I ran HSE06 calculations in VASP 6.6.1 for 15 films that contain oxygen, and the table below gives the minimum direct gap, electron affinity and ionisation energy that came out of them. The geometries come from an earlier relaxation with PBEsol, not from these calculations.

| crystal | crystal structure | film | minimum direct gap (eV) | electron affinity (eV) | ionisation energy (eV) |
|---|---|---|---|---|---|
| GeO2(100) | rutile | 11.1 Å | 3.9 | 5.939 | 9.795 |
| Ta2O5(001) | C2/c | 13.4 Å | 4.2 | 5.471 | 9.547 |
| SnO2(100) | rutile | 11.9 Å | 3.1 | 6.224 | 9.172 |
| SnSiO4(010) | P2_1/c | 9.1 Å | 3.8 | 5.327 | 9.087 |
| LiTaO3(11-20) | R3c | 10.3 Å | 5.0 | 2.926 | 7.903 |
| AgIO4(100) | I-42m | 10.4 Å | 1.8 | 6.032 | 7.804 |
| AlInO3(11-20) | R3c | 10.3 Å | 3.4 | 4.310 | 7.699 |
| ZrTiO4(100) | I-4m2 | 9.7 Å | 4.2 | 3.438 | 7.384 |
| ZrHfO4(010) | – | 7 Å, O at the surface | 5.2 | 1.727 | 6.862 |
| TeO2(101) | P4_12_12 | 12.2 Å | 3.7 | 3.161 | 6.853 |
| MgO(10-10) | wurtzite | 5.7 Å | 4.5 | 2.271 | 6.669 |
| CdO(110) | zinc blende | 10.8 Å | 1.5 | 5.118 | 6.615 |
| Ag2O(111) | Pn-3m | 8.1 Å | 1.6 | 4.155 | 5.745 |
| ZrO2(100) | P4_2/nmc | 5.4 Å | 4.0 | 1.618 | 5.653 |
| AgBiO2(010) | C2/m | 3.5 Å | 3.1 | 2.547 | 5.603 |

The electron affinity follows the ionisation energy fairly well, in the sense that crystals whose ionisation energy is higher mostly have a larger electron affinity too. Not every pair fits, though. LiTaO3(11-20) has an ionisation energy of 7.903 eV and CdO(110) one of 6.615 eV, so LiTaO3(11-20) is the one with the higher ionisation energy, and still its electron affinity of 2.926 eV is smaller than the 5.118 eV of CdO(110). A similar ionisation energy does not guarantee a similar electron affinity: Ag2O(111) and ZrO2(100) have ionisation energies of 5.745 eV and 5.653 eV but electron affinities of 4.155 eV and 1.618 eV.